Crystals that contain magnesium: densities of states near the Fermi level

The table below lists the densities of states near the Fermi level of 9 crystals that contain magnesium, calculated with PBE in SIESTA. Prior to these calculations, the crystal structures were relaxed with PBEsol. It should be kept in mind that the mean atomic mass follows from the formula and is therefore not an outcome of the calculations.

| crystal | structure | mean atomic mass (u) | DOS within 0.2 eV of the Fermi level (states/eV per atom) |
|---|---|---|---|
| LuMgIn3Tl3 | P-4m2 | 144.6 | 0.50 |
| La6MgIn | P4/mmm | 121.6 | 1.27 |
| Mg2ZnPt | P4/mmm | 77.3 | 0.28 |
| MgB2 | P6/mmm | 15.3 | 0.23 |
| La6MgAl | P4/mmm | 110.6 | 1.25 |
| La6MgGa | P4/mmm | 115.9 | 1.24 |
| SrMg4Si3 | P4/mmm | 33.6 | 0.18 |
| La6MgZn | P4/mmm | 115.4 | 1.17 |
| Mg3Ir | P6_3/mmc | 66.3 | 0.31 |

Crystals with a higher mean atomic mass tend to have a higher density of states near the Fermi level as well, although the relation is not strict. The tendency does not hold for LuMgIn3Tl3 and La6MgAl. The mean atomic mass is 144.6 u for LuMgIn3Tl3 and 110.6 u for La6MgAl, but the density of states near the Fermi level of LuMgIn3Tl3, 0.50 states/eV per atom, is lower than the 1.25 states/eV per atom of La6MgAl.

Among these crystals, the density of states near the Fermi level is highest for La6MgIn (1.27 states/eV per atom) and lowest for SrMg4Si3 (0.18 states/eV per atom). The mean density of states near the Fermi level is 1.23 states/eV per atom for the 4 crystals that contain lanthanum and 0.30 states/eV per atom for those that do not. As one element is replaced by its heavier group neighbours (La6MgAl 1.25 states/eV per atom, La6MgGa 1.24 states/eV per atom, La6MgIn 1.27 states/eV per atom), the density of states near the Fermi level shows no monotonic trend.